The ionisation energy and mean nearest-neighbour distance in this table belong to 17 films with (11-20) faces and result from calculations with PBEsol in the unnamed code.

```
crystal,crystal structure,film,ionisation energy (eV),mean nearest-neighbour distance (Å)
YSc2Cu3O6(11-20),–,"10 Å, Y at the surface",3.35,1.8694
HfSiC2(11-20),–,"10 Å, Hf at the surface",3.78,1.9261
CaZnO2(11-20),R-3m,6.4 Å,4.18,2.0782
Al2TeC(11-20),R3m,10.8 Å,4.59,2.1012
GeSn3C2(11-20),P3m1,3.7 Å,4.82,2.1682
In2AsN(11-20),R3m,5.8 Å,4.84,2.2428
MgO(11-20),P6_3/mmc,5.2 Å,5.38,1.9811
Cd2TeSe(11-20),P3m1,13.3 Å,5.41,2.6487
La2MgMnO6(11-20),R-3,8.2 Å,5.42,1.9697
MgZnO2(11-20),R3m,8.1 Å,5.49,1.9178
La2MgHfO6(11-20),–,"11 Å, O at the surface",5.87,2.0880
ZnS(11-20),P6_3mc,9.5 Å,6.12,2.2736
CoAs2O6(11-20),P-31m,7.2 Å,6.13,1.8167
Zn2SeS(11-20),P3m1,3.9 Å,6.14,2.2714
KBrO3(11-20),R3m,11.8 Å,6.53,1.8864
InF3(11-20),R-3c,5.4 Å,9.67,2.0024
GaInF6(11-20),R-3,5.2 Å,9.83,1.8622
```

The ionisation energy is highest for GaInF6(11-20), at 9.83 eV, and lowest for YSc2Cu3O6(11-20), at 3.35 eV. The mean nearest-neighbour distance goes up and down with no clear dependence on the ionisation energy. Compare MgO(11-20) with Cd2TeSe(11-20). Their ionisation energies almost match, at 5.38 eV and 5.41 eV, while their mean nearest-neighbour distances differ clearly, at 1.9811 Å and 2.6487 Å.